This table holds maximum gap near the Fermi level, change in volume per atom and substitution energy for 17 point defects in crystals that contain silicon. The values come from PBEsol calculations run in the unnamed plane-wave code.

| crystal | crystal structure | defect | max. gap near the Fermi level (eV) | change in volume (%) | substitution energy (eV) |
|---|---|---|---|---|---|
| Si5SnC6 | Cm | Al-doped, cell of 48 atoms | 0.805 | -1.40 | -1.4 |
| CdCu2SiTe4 | I-42m | Se-doped, cell of 32 atoms | 0.339 | -1.31 | -0.3 |
| Cd2Si2As3P | C2 | Se-doped, cell of 32 atoms | 0.706 | 1.74 | 0.6 |
| CdSiP2 | I-42d | Ga-doped, cell of 32 atoms | 1.224 | 0.78 | 0.7 |
| Si3Ge | Cm | Sb-doped, cell of 24 atoms | 0.327 | 2.04 | 0.9 |
| Si5Ge7 | C2 | Sb-doped, cell of 36 atoms | 0.440 | 1.28 | 0.9 |
| SiS2 | I-42d | Sn-doped, cell of 48 atoms | 2.624 | 1.73 | 1.0 |
| CdAg2SiS4 | Pmn2_1 | Cu-doped, cell of 32 atoms | 1.101 | -2.61 | 1.2 |
| Mg2Si2AsP3 | C2 | Bi-doped, cell of 64 atoms | 0.971 | 0.93 | 1.3 |
| ZnCu2SiSe4 | I-4 | In-doped, cell of 32 atoms | 0.393 | 2.70 | 1.5 |
| SiC | zinc blende | Mn-doped, cell of 32 atoms | 1.035 | 0.41 | 3.2 |
| CaLi2SiO4 | I-42m | Ge-doped, cell of 32 atoms | 4.923 | 1.53 | 3.6 |
| ZrSiO4 | I4_1/a | B-doped, cell of 60 atoms | 4.068 | -0.93 | 4.2 |
| Si2Ge3SnN8 | R3m | Sb-doped, cell of 28 atoms | 1.943 | 4.76 | 4.9 |
| Mg2SiO4 | P-3m1 | Sb-doped, cell of 42 atoms | 2.277 | 2.99 | 6.6 |
| SrSiO3 | cubic perovskite | Se-doped, cell of 40 atoms | 2.101 | 10.45 | 7.3 |
| Ca2SiO4 | I4/mmm | Se-doped, cell of 35 atoms | 3.838 | 8.38 | 7.5 |

The largest maximum gap near the Fermi level in the table belongs to Ge-doped CaLi2SiO4, at 4.923 eV. At the other end is Sb-doped Si3Ge, with 0.327 eV. The substitution energy and the maximum gap near the Fermi level tend to rise together: a higher substitution energy usually comes with a larger maximum gap near the Fermi level. An exception appears with In-doped ZnCu2SiSe4 (substitution energy 1.5 eV, maximum gap near the Fermi level 0.393 eV) and Ga-doped CdSiP2 (substitution energy 0.7 eV, maximum gap near the Fermi level 1.224 eV): the crystal with the higher substitution energy, In-doped ZnCu2SiSe4, has the smaller maximum gap near the Fermi level. Sb-doped Si3Ge and Al-doped Si5SnC6 also go against the tendency. The substitution energy of Sb-doped Si3Ge is higher, at 0.9 eV compared with -1.4 eV for Al-doped Si5SnC6, but its maximum gap near the Fermi level is smaller, with 0.327 eV against 0.805 eV. Averaged over the 5 crystals that contain oxygen, the maximum gap near the Fermi level is 3.441 eV, against 0.992 eV for the rest.

Here the defects carry no charge, and their energies refer to exchange of atoms with the pure elements.